This table lists mean nearest-neighbour distance and surface energy for 14 films that contain titanium, all calculated with PBE in VASP.

```
crystal,crystal structure,film,mean nearest-neighbour distance (Å),surface energy (J/m²)
TiSiC2(11-20),P6_3mc,8.0 Å,1.888,1.77
HfTiO4(001),P2/c,5.1 Å,1.922,1.05
Ti2O3(100),Pnma,11.8 Å,2.002,1.19
ZrTi5N6(100),C2/m,19.5 Å,2.104,1.51
ScTiN2(010),Pmmn,8.8 Å,2.104,1.11
HfTiCN(110),P4/mmm,6.8 Å,2.164,1.34
TiCoSb(110),half-Heusler,8.3 Å,2.420,1.72
Ti2NiPtSi2(010),Pmc2_1,14.5 Å,2.432,2.40
TiNiSi(001),P4/nmm,18.6 Å,2.444,1.80
TiRuSi(001),Pnma,10.9 Å,2.449,2.41
Ti3NiPt2Ge3(100),I-4m2,4.1 Å,2.461,1.64
TiMoSi4(110),F222,8.2 Å,2.490,2.28
TiNbRu2(110),P4/mmm,6.6 Å,2.653,2.28
TiPt(100),Pmma,9.3 Å,2.678,1.80
```

The largest mean nearest-neighbour distance in the table belongs to TiPt(100), at 2.678 Å, and the smallest to TiSiC2(11-20), at 1.888 Å. There's a general trend here: the higher the surface energy, the larger the mean nearest-neighbour distance, more or less. One exception is TiSiC2(11-20) against HfTiCN(110): TiSiC2(11-20) has the higher surface energy (1.77 J/m² versus 1.34 J/m²), but its mean nearest-neighbour distance is smaller, 1.888 Å versus 2.164 Å. The surface energy of TiSiC2(11-20) is 1.77 J/m², that of TiPt(100) is 1.80 J/m², so hardly any difference. Their mean nearest-neighbour distance, though, is 1.888 Å versus 2.678 Å.